# Calculated net spin moment per atom, volume per atom and formation energy of crystals that contain gold

We calculate the net spin moment per atom, volume per atom and formation energy of 9 crystals that contain gold. We use PBE+U and run the calculations in VASP. The table below shows the results. Not every crystal here is known to be makeable. These calculations do not settle that, and some crystals exist only on paper.

| crystal | structure | net moment per atom (μB) | volume per atom (Å³) | formation energy (eV/atom) |
|---|---|---|---|---|
| GdAlAu | Pnma | 2.44 | 21.53 | -0.765 |
| Mn2AgAuF6 | P-1 | 0.00 | 14.61 | -2.097 |
| K4MnAuO5 | Cmcm | 0.36 | 17.22 | -1.543 |
| Eu2Au12As6P | P-3 | 0.67 | 20.85 | -0.178 |
| Na4FeAuO5 | Cmcm | 0.00 | 13.72 | -1.543 |
| Eu2Au2Pb | P4/mbm | 2.88 | 28.34 | -0.691 |
| Gd2CdAu2 | P4/mbm | 3.05 | 24.56 | -0.723 |
| EuAu2RhSi2 | Cmmm | 1.19 | 18.81 | -0.493 |
| GdIn6Au6 | C2/m | 0.00 | 21.66 | -0.255 |

- The volume per atom and the net spin moment per atom tend to rise together. A larger volume per atom usually goes with a larger net spin moment per atom.
- EuAu2RhSi2 has a volume per atom of 18.81 Å³ and a net spin moment per atom of 1.19 μB. GdIn6Au6 has a larger volume per atom, 21.66 Å³. Its net spin moment per atom, 0.00 μB, is nonetheless smaller. This pair goes against the trend.
- Compare GdAlAu with GdIn6Au6. The volume per atom is almost equal (21.53 Å³ and 21.66 Å³). The net spin moment per atom is not (2.44 μB and 0.00 μB).